### Defect formation energy, outward shift of the neighbours and maximum atomic spin moment of point defects in crystals that contain gallium

The table below lists the defect formation energy, outward shift of the neighbours and maximum atomic spin moment of 13 point defects in crystals that contain gallium, all calculated with PBEsol in VASP 6.6.1.

\begin{tabular}{lrrrrr}
\hline
crystal & crystal structure & defect & defect formation energy (eV) & mean outward shift of neighbours (Å) & max. spin moment of an atom (μB) \\
\hline
GaPbBO4 & Pnma & Ga vacancy, cell of 27 atoms & 9.43 & 0.115 & 0.437 \\
Ga5InN6 & R3 & Ga vacancy (site 2 of 3), cell of 23 atoms & 7.62 & 0.188 & 0.504 \\
RbHf2GaO6 & P4/mmm & Ga-on-Hf antisite, cell of 30 atoms & 6.75 & -0.037 & 0.218 \\
GaAlP2 & P3m1 & Al vacancy (site 3 of 3), cell of 35 atoms & 4.92 & -0.177 & 0.237 \\
Al3GaO6 & R3 & Al vacancy (site 3 of 3), cell of 39 atoms & 12.30 & 0.166 & 0.345 \\
CrGaO3 & R3c & O vacancy, cell of 39 atoms & 4.84 & -0.088 & 2.903 \\
Ga2CdSnO6 & P-3m1 & Ga vacancy, cell of 29 atoms & 7.14 & 0.237 & 0.702 \\
ZnGa2O4 & spinel & Zn-on-Ga antisite, cell of 28 atoms & 2.96 & 0.051 & 0.128 \\
GaMo4Se8 & F-43m & Mo-on-Se antisite (4-fold site), cell of 26 atoms & 3.96 & -0.101 & 0.001 \\
Al3GaAs2P2 & Pm & As vacancy (next to 4 Al), cell of 31 atoms & 3.81 & -0.274 & 0.041 \\
Al2Ga5As7 & R3m & Ga vacancy (site 4 of 5), cell of 41 atoms & 3.24 & -0.254 & 0.119 \\
GaAl3N4 & P-42m & Al vacancy (site 1 of 2), −3\% biaxial strain in the (001) plane, cell of 31 atoms & 9.47 & 0.172 & 0.420 \\
ScGa2InO6 & R3 & Ga vacancy (site 2 of 2), cell of 39 atoms & 9.13 & 0.199 & 0.352 \\
\hline
\end{tabular}

- The outward shift of the neighbours is largest for the Ga vacancy in Ga2CdSnO6, at 0.237 Å, and smallest for the As vacancy in Al3GaAs2P2, at -0.274 Å.
- As a rule, though not without exceptions, the crystals whose defect formation energy is higher are also those whose outward shift of the neighbours is larger.
- Not every pair follows the trend. Compare the Al vacancy in GaAlP2 and the Zn-on-Ga antisite in ZnGa2O4: the defect formation energy is 4.92 eV for the Al vacancy in GaAlP2 and 2.96 eV for the Zn-on-Ga antisite in ZnGa2O4, while the outward shift of the neighbours is -0.177 Å and 0.051 Å, so here the outward shift of the neighbours is smaller for the crystal whose defect formation energy is higher.
- Averaged over the 7 crystals that contain oxygen, the outward shift of the neighbours comes to 0.092 Å, compared with -0.074 Å for the rest of the table.

We treat every defect as neutral and compute its energy for atoms exchanged with the pure elements.